# Computed volume per atom and density for crystals of space group Pnnm

For 11 crystals of space group Pnnm, the table gives the volume per atom and density as obtained from PBE calculations carried out with the unnamed plane-wave code. Unlike the other columns, the mean atomic mass needs no calculation. It is fixed by the formula alone.

\begin{tabular}{lrrr}
\hline
crystal & volume per atom (Å³) & mean atomic mass (u) & density (g/cm³) \\
\hline
B2P & 10.13 & 17.5 & 2.9 \\
Al2O3 & 13.84 & 20.4 & 2.4 \\
Si & 23.24 & 28.1 & 2.0 \\
MnO2 & 9.45 & 29.0 & 5.1 \\
Si2Se & 19.42 & 45.0 & 3.9 \\
SnO2 & 12.58 & 50.2 & 6.6 \\
WSi2 & 19.49 & 80.0 & 6.8 \\
PtSe2 & 21.38 & 117.7 & 9.1 \\
InSb2 & 32.21 & 119.4 & 6.2 \\
Sr2W & 35.02 & 119.7 & 5.7 \\
Y2W & 28.03 & 120.6 & 7.1 \\
\hline
\end{tabular}

On the whole, the volume per atom is larger where the mean atomic mass is higher. The trend does not hold for SnO2 and Si. With 50.2 u, SnO2 has the higher mean atomic mass (against 28.1 u for Si), but its volume per atom is smaller: 12.58 Å³ against 23.24 Å³.

A further exception is found for MnO2 and Al2O3. The mean atomic mass of MnO2 is higher (29.0 u against 20.4 u), yet its volume per atom is smaller (9.45 Å³ against 13.84 Å³). The 3 crystals that contain oxygen have a mean volume per atom of 11.96 Å³, compared with 23.62 Å³ for the rest. Of the crystals listed, Sr2W has the largest volume per atom, 35.02 Å³, and MnO2 the smallest, 9.45 Å³. In mean atomic mass, PtSe2 and Sr2W hardly differ (117.7 u against 119.7 u). In volume per atom, however, they are well apart, at 21.38 Å³ and 35.02 Å³.